### Table of ionisation energy, minimum direct gap and mean nearest-neighbour distance for films with (10-11) faces

This table covers ionisation energy, minimum direct gap and mean nearest-neighbour distance for 8 films with (10-11) faces. The numbers come from calculations. They were run in GPAW 26.7.0 with PBEsol.

| crystal | crystal structure | film | ionisation energy (eV) | minimum direct gap (eV) | mean nearest-neighbour distance (Å) |
|---|---|---|---|---|---|
| BaCd2Sb2(10-11) | P-3m1 | 3.7 Å | 4.0 | 1.0 | 2.918 |
| CaCd2Sb2(10-11) | P-3m1 | 10.6 Å | 4.4 | 0.7 | 2.867 |
| Ga2Se3(10-11) | R-3c | 8.0 Å | 5.8 | 1.0 | 2.477 |
| La2O3(10-11) | P-3m1 | 11.8 Å | 2.2 | 1.2 | 2.279 |
| Lu2O3(10-11) | P-3m1 | 8.1 Å | 5.5 | 3.4 | 2.188 |
| Y2TeO6(10-11) | R-3 | 14.7 Å | 6.0 | 2.9 | 1.969 |
| MgGeO3(10-11) | R-3 | 8.2 Å | 5.9 | 2.3 | 1.867 |
| TiO2(10-11) | P3_121 | 7.8 Å | 7.9 | 3.6 | 1.809 |

Compare the mean nearest-neighbour distance with the minimum direct gap. Crystals with a larger mean nearest-neighbour distance mostly have a smaller minimum direct gap. This is a tendency, not a rule. An exception is Lu2O3(10-11) compared with MgGeO3(10-11). Its mean nearest-neighbour distance is larger: 2.188 Å versus 1.867 Å. Its minimum direct gap is larger: 3.4 eV versus 2.3 eV. TiO2(10-11) has the largest minimum direct gap in the table, at 3.6 eV. CaCd2Sb2(10-11) has the smallest, at 0.7 eV. Split the table into two groups. The 5 crystals that contain oxygen have a mean minimum direct gap of 2.7 eV. The rest average 0.9 eV.